# Crystals of four elements: formation energy, mean nearest-neighbour distance and elastic constant C44

For 10 crystals of four elements, the table gives the formation energy, mean nearest-neighbour distance and elastic constant C44. These are calculated values, obtained with PET-OMat-S in UPET.

```
crystal      structure  formation energy (eV/atom)  mean nearest-neighbour distance (Å)  C44 (GPa)
MnCrGeP           P3m1                     -0.2843                                 2.34     155.96
VW2Si3Ge3         I4mm                     -0.1470                                 2.61     147.98
YSc2Al2N5         R-3m                     -1.5137                                 2.19     114.96
Ti2Ta2Co5Ni       P4mm                     -0.2168                                 2.56      76.28
ZrMo2CN2        I4/mmm                     -0.4681                                 2.15      70.74
Al2CuAsSe2       I-4m2                     -0.5669                                 2.44      41.89
LiMn2NiSb2         R3m                     -0.0728                                 2.57      28.20
GaIn5As3P3        P3m1                     -0.2332                                 2.58      25.04
Na2AlGaS4          I-4                     -1.0958                                 2.41      23.60
Ge3Sn2Pb2C         R3m                      0.5010                                 2.55      19.69
```

The formation energy is highest for Ge3Sn2Pb2C, at 0.5010 eV/atom, and lowest for YSc2Al2N5, at -1.5137 eV/atom. If we compare two crystals, the one with the higher formation energy will in most cases also have the larger mean nearest-neighbour distance. One exception: Ge3Sn2Pb2C has a higher formation energy than GaIn5As3P3 (0.5010 eV/atom against -0.2332 eV/atom), while its mean nearest-neighbour distance is smaller (2.55 Å against 2.58 Å). The 3 crystals that contain aluminium have a mean formation energy of -1.0588 eV/atom, the others one of -0.1316 eV/atom.